For 9 crystals of space group C222, the maximum zone-centre phonon frequency without LO shift and formation energy have been calculated with PET-OMAD-S, using UPET. The results are collected in the table below.

```
crystal	max. phonon at Γ, no LO shift (cm⁻¹)	formation energy (eV/atom)
AuPdSb8	124.49	0.01
AuPdPb8	126.77	-0.07
V2WGe6	282.41	-0.18
Ga3Ge2BiSe8	247.42	-0.25
Al8Cu3Pt	331.15	-0.31
Ta2WSi6	411.33	-0.51
Hf2TiWSi8	409.16	-0.55
ZrTa2MoSi8	406.13	-0.57
Ta2NbSi6	391.14	-0.61
```

In general, the higher the maximum zone-centre phonon frequency without LO shift, the lower the formation energy, with some exceptions. This does not hold for Ta2WSi6 and Ta2NbSi6. The maximum zone-centre phonon frequency without LO shift is 411.33 cm⁻¹ for Ta2WSi6 and 391.14 cm⁻¹ for Ta2NbSi6, while the formation energy is -0.51 eV/atom and -0.61 eV/atom, so the formation energy of Ta2WSi6 is higher. A distinction can be drawn between the 4 crystals that contain silicon, with a mean formation energy of -0.56 eV/atom, and the rest, with -0.16 eV/atom. At the upper end of the range, AuPdSb8 reaches a formation energy of 0.01 eV/atom. At the lower end stands Ta2NbSi6, with -0.61 eV/atom.